## Calculated mean nearest-neighbour distance and Debye temperature of crystals of space group Cmmm

The table lists the mean nearest-neighbour distance and Debye temperature of 17 crystals of space group Cmmm, calculated with PET-OMat-S in UPET. Mean atomic masses follow directly from the formulas and are not calculation results.

```json
[
  {"crystal": "ScTaIn2", "mean nearest-neighbour distance (Å)": 3.042, "elastic Debye temperature (K)": 269.63, "mean atomic mass (u)": 113.89},
  {"crystal": "NbW3", "mean nearest-neighbour distance (Å)": 2.753, "elastic Debye temperature (K)": 335.55, "mean atomic mass (u)": 161.11},
  {"crystal": "TaW4Mo3", "mean nearest-neighbour distance (Å)": 2.741, "elastic Debye temperature (K)": 362.00, "mean atomic mass (u)": 150.52},
  {"crystal": "CaAgPt4", "mean nearest-neighbour distance (Å)": 2.713, "elastic Debye temperature (K)": 208.00, "mean atomic mass (u)": 154.71},
  {"crystal": "YNiPt4", "mean nearest-neighbour distance (Å)": 2.653, "elastic Debye temperature (K)": 275.34, "mean atomic mass (u)": 154.65},
  {"crystal": "CoNiPt2", "mean nearest-neighbour distance (Å)": 2.646, "elastic Debye temperature (K)": 341.00, "mean atomic mass (u)": 126.95},
  {"crystal": "MnCr2Ni2Pt3", "mean nearest-neighbour distance (Å)": 2.640, "elastic Debye temperature (K)": 370.58, "mean atomic mass (u)": 107.69},
  {"crystal": "CrW", "mean nearest-neighbour distance (Å)": 2.606, "elastic Debye temperature (K)": 410.33, "mean atomic mass (u)": 117.92},
  {"crystal": "CrCu5", "mean nearest-neighbour distance (Å)": 2.558, "elastic Debye temperature (K)": 351.25, "mean atomic mass (u)": 61.62},
  {"crystal": "YFe2ReSi2", "mean nearest-neighbour distance (Å)": 2.498, "elastic Debye temperature (K)": 427.13, "mean atomic mass (u)": 73.83},
  {"crystal": "GdCo2Ni3", "mean nearest-neighbour distance (Å)": 2.488, "elastic Debye temperature (K)": 363.59, "mean atomic mass (u)": 75.20},
  {"crystal": "MnFe6Pt", "mean nearest-neighbour distance (Å)": 2.467, "elastic Debye temperature (K)": 374.62, "mean atomic mass (u)": 73.14},
  {"crystal": "CrNi5", "mean nearest-neighbour distance (Å)": 2.460, "elastic Debye temperature (K)": 497.60, "mean atomic mass (u)": 57.58},
  {"crystal": "Al3Fe4Ni", "mean nearest-neighbour distance (Å)": 2.458, "elastic Debye temperature (K)": 418.73, "mean atomic mass (u)": 45.38},
  {"crystal": "YIn3N4", "mean nearest-neighbour distance (Å)": 2.357, "elastic Debye temperature (K)": 470.00, "mean atomic mass (u)": 61.17},
  {"crystal": "Hf2TiTaN4", "mean nearest-neighbour distance (Å)": 2.212, "elastic Debye temperature (K)": 478.11, "mean atomic mass (u)": 80.23},
  {"crystal": "Mn2Fe2N", "mean nearest-neighbour distance (Å)": 1.898, "elastic Debye temperature (K)": 478.43, "mean atomic mass (u)": 47.11}
]
```

CrNi5 has the highest Debye temperature (497.60 K) and CaAgPt4 the lowest Debye temperature (208.00 K). Across the table, a larger mean nearest-neighbour distance generally occurs with a lower Debye temperature. Compared with GdCo2Ni3, CrW has a larger mean nearest-neighbour distance (2.606 Å versus 2.488 Å) and yet a higher Debye temperature (410.33 K versus 363.59 K). The 3 crystals that contain nitrogen have a mean Debye temperature of 475.51 K, the others one of 357.52 K. For GdCo2Ni3 and CrNi5, the mean nearest-neighbour distance is almost the same, 2.488 Å and 2.460 Å, whereas the Debye temperature is clearly different, 363.59 K and 497.60 K.